### Table of change in volume per atom and gap between filled and empty levels for sodium-doped crystals that contain oxygen

Calculated values of change in volume per atom and gap between filled and empty levels for 12 sodium-doped crystals that contain oxygen follow. All runs used PBEsol in VASP.

```
crystal      crystal structure                      defect  change in volume (%)  gap between filled and empty levels (eV)
KNbO3                      R3m  Na-doped, cell of 35 atoms                  -0.6                                      2.13
ZrO2                  P4_2/nmc  Na-doped, cell of 24 atoms                   2.2                                      0.00
LuAgO2                    R-3m  Na-doped, cell of 28 atoms                   0.4                                      2.26
KLaTi2O6                  Pmm2  Na-doped, cell of 40 atoms                  -0.7                                      1.91
K2TaNbO6                 Fm-3m  Na-doped, cell of 40 atoms                  -0.4                                      1.78
Si2N2O                  Cmc2_1  Na-doped, cell of 30 atoms                   1.5                                      0.00
K3SbO4                    P2/c  Na-doped, cell of 32 atoms                  -2.1                                      2.00
BaSr7Ti8O24              Pm-3m  Na-doped, cell of 40 atoms                  -0.3                                      0.00
BaO2                    I4/mmm  Na-doped, cell of 24 atoms                  -0.9                                      0.00
LiTaGeO5                  C2/c  Na-doped, cell of 32 atoms                   2.2                                      3.79
Ba2TiMnO6                Fm-3m  Na-doped, cell of 40 atoms                  -0.8                                      0.00
Ba2TaGaO6                Fm-3m  Na-doped, cell of 40 atoms                  -0.8                                      0.00
```

The 4 crystals that contain potassium have a mean change in volume per atom of -0.9 %, the others one of 0.4 %. No clear trend links gap between filled and empty levels and change in volume per atom across these crystals.